The following table collects densities of states near the Fermi level for 8 crystals of two elements. These are calculated values, obtained with r2SCAN+SOC using the unnamed code. Before these calculations, the structures had been relaxed with another method, r2SCAN. The column with the mean atomic mass is not calculated. Its values follow from the formula of each crystal.

| crystal | structure | DOS within 0.2 eV of the Fermi level (states/eV per atom) | mean atomic mass (u) |
|---|---|---|---|
| ScAs | rock salt | 0.109 | 60 |
| RuB2 | Pmmn | 0.192 | 41 |
| PtSi | Pnma | 0.221 | 112 |
| YS | rock salt | 0.439 | 60 |
| Pt4B | R-3m | 0.602 | 158 |
| Hf3Si2 | P4/mbm | 0.637 | 118 |
| Ta6Nb | C2/m | 1.308 | 168 |
| Pt3Rh | Cu3Au type | 1.565 | 172 |

- There is a tendency in the table for the density of states near the Fermi level to be higher where the mean atomic mass is higher.
- ScAs and RuB2 are one example that goes against this tendency. ScAs has the higher mean atomic mass (60 u against 41 u), but its density of states near the Fermi level is lower: 0.109 states/eV per atom against 0.192 states/eV per atom.
- The density of states near the Fermi level of Pt3Rh, 1.565 states/eV per atom, is the highest in the table, while that of ScAs, 0.109 states/eV per atom, is the lowest.